The table lists the effective electron mass, shear modulus and Poisson's ratio of 10 crystals that contain oxygen, calculated with PBEsol in Quantum ESPRESSO. Mean atomic masses are taken from the formulas, not from the calculations.

\begin{tabular}{lrrrrr}
\hline
crystal & structure & mean atomic mass (u) & electron mass (mₑ) & shear modulus (GPa) & Poisson's ratio \\
\hline
CsClO3 & R3m & 43.3 & 1.48 & 8.42 & 0.2711 \\
Hf2SiGeO8 & I-4 & 48.8 & 1.21 & 103.09 & 0.3144 \\
CaWO4 & I4\_1/amd & 48.0 & 1.12 & 27.35 & 0.3459 \\
YScO3 & P6\_3/mmc & 36.4 & 0.90 & 72.81 & 0.3061 \\
Cs2IBrO6 & Cm & 56.9 & 0.67 & 12.45 & 0.2443 \\
Na6SO5 & P3 & 20.8 & 0.60 & 13.63 & 0.3568 \\
InCuO2 & R-3m & 52.6 & 0.51 & 37.21 & 0.3755 \\
NaHO & P2\_1/m & 13.3 & 0.46 & 13.18 & 0.2930 \\
SiGe3O8 & Immm & 31.2 & 0.28 & 145.15 & 0.2510 \\
MgCdO2 & R3m & 42.2 & 0.19 & 28.38 & 0.3789 \\
\hline
\end{tabular}

The Poisson's ratio is highest for MgCdO2 and lowest for Cs2IBrO6, at 0.3789 and 0.2443. The effective electron mass does not follow the Poisson's ratio in any clear way here.